# Data set: crystals that contain titanium and their volume per atom and shear modulus

The volume per atom and shear modulus of 8 crystals that contain titanium are given below. These values come from calculations with SevenNet-0 in SevenNet.

| crystal | volume per atom (Å³) | shear modulus (GPa) |
|---|---|---|
| TiNbCu2 (P4mm) | 14.702 | 27.54 |
| TiPtSiGe (Pm) | 16.389 | 31.78 |
| TiNbCo4 (F-43m) | 12.525 | 54.69 |
| BaSrHfTiO6 (Pmm2) | 13.767 | 81.43 |
| BaSrZrTiO6 (Pmmm) | 13.888 | 84.66 |
| BaSrHfTiO6 (P4/nmm) | 13.671 | 98.22 |
| BaTiO3 (cubic perovskite) | 13.143 | 98.24 |
| Sc3TiN4 (Pm-3m) | 11.001 | 100.36 |

There is a general trend between the shear modulus and the volume per atom. It is not strict, but a higher shear modulus mostly means a smaller volume per atom. BaSrZrTiO6 and TiNbCo4 run against this tendency. Although BaSrZrTiO6 has the higher shear modulus (84.66 GPa, compared with 54.69 GPa for TiNbCo4), its volume per atom of 13.888 Å³ is larger than the 12.525 Å³ of TiNbCo4. Look at the column for the volume per atom. Its largest entry, 16.389 Å³, is that of TiPtSiGe. Its smallest entry, 11.001 Å³, is that of Sc3TiN4.